# Calculated mean nearest-neighbour distance, surface energy and ionisation energy for films with (010) faces that contain phosphorus

This table collects calculated values for 11 films with (010) faces that contain phosphorus. The properties shown are mean nearest-neighbour distance, surface energy and ionisation energy, and every value comes from PBE calculations in the unnamed plane-wave code.

```
crystal           crystal structure    film  mean nearest-neighbour distance (Å)  surface energy (J/m²)  ionisation energy (eV)
Ga4SbAs2P(010)                   Cm   6.2 Å                                2.454                  0.549                    4.98
GaInAsP(010)                     Cm   4.1 Å                                2.400                  0.370                    5.52
Ta2AsP(010)                    Imm2   3.4 Å                                2.462                  1.748                    4.81
Ba3P4(010)                     Fdd2   4.6 Å                                2.635                  0.446                    2.76
Ga2In3As2P3(010)                 Cm   8.3 Å                                2.453                  0.517                    5.10
Al2GaAsP2(010)                 Imm2   5.9 Å                                2.380                  0.952                    5.27
AlGa2P3(010)                   Imm2  11.7 Å                                2.361                  0.725                    5.51
In5As2P3(010)                    Cm   6.4 Å                                2.587                  0.559                    5.09
MgGeP2(010)                  Pna2_1  12.2 Å                                2.364                  0.585                    5.48
CoP2(010)                    P2_1/c  11.1 Å                                2.179                  1.622                    5.14
In4As2PN(010)                    Cm  10.3 Å                                2.385                  0.417                    5.00
```

As a rule, crystals with a higher ionisation energy have a smaller mean nearest-neighbour distance, though the rule does not hold in every case. GaInAsP(010) does not follow this pattern. Its ionisation energy of 5.52 eV is higher than the 5.14 eV of CoP2(010), yet its mean nearest-neighbour distance, 2.400 Å, is larger than that of CoP2(010) (2.179 Å). Likewise, Ga2In3As2P3(010) and In4As2PN(010) do not fit the tendency. The ionisation energy of Ga2In3As2P3(010) (5.10 eV) is higher than that of In4As2PN(010) (5.00 eV), while the mean nearest-neighbour distance of Ga2In3As2P3(010) (2.453 Å) is larger than the mean nearest-neighbour distance of In4As2PN(010) (2.385 Å).